## Hydrogen interstitials in crystals that contain oxygen compared by maximum gap near the Fermi level and maximum shift of a host atom

The table lists the maximum gap near the Fermi level and maximum shift of a host atom of 10 hydrogen interstitials in crystals that contain oxygen, calculated with r2SCAN in the unnamed plane-wave code.

\begin{tabular}{lrrrr}
\hline
crystal & crystal structure & defect & max. gap near the Fermi level (eV) & max. shift of a host atom (Å) \\
\hline
ZrHfSi2O8 & I-4m2 & H interstitial, cell of 37 atoms & 5.19 & 0.4 \\
InHO2 & Pmn2\_1 & H interstitial, cell of 33 atoms & 2.44 & 0.5 \\
SiO2 & P4\_2/mnm & H interstitial, cell of 25 atoms & 6.51 & 0.2 \\
Ba2TaGaO6 & P4/mmm & H interstitial, cell of 31 atoms & 2.41 & 0.3 \\
Sc2AlGaO6 & Cm & H interstitial, cell of 31 atoms & 3.63 & 0.2 \\
ZnO & zinc blende & H interstitial, cell of 33 atoms & 1.06 & 0.3 \\
Cu3AgO2 & R-3m & H interstitial, cell of 25 atoms & 0.74 & 0.4 \\
MgSiO3 & R-3 & H interstitial, cell of 41 atoms & 6.04 & 0.6 \\
ThSeO & P4/nmm & H interstitial, cell of 25 atoms & 1.28 & 0.0 \\
Cd6SnO8 & Fm-3m & H interstitial, cell of 31 atoms & 0.44 & 0.5 \\
\hline
\end{tabular}

The H interstitial in SiO2 has the largest maximum gap near the Fermi level in the table (6.51 eV) and the H interstitial in Cd6SnO8 the smallest (0.44 eV). The maximum gap near the Fermi level does not follow the maximum shift of a host atom in any evident way in these data. Crystals that contain silicon (3 of them) have an average maximum gap near the Fermi level of 5.91 eV, and the others one of 1.71 eV.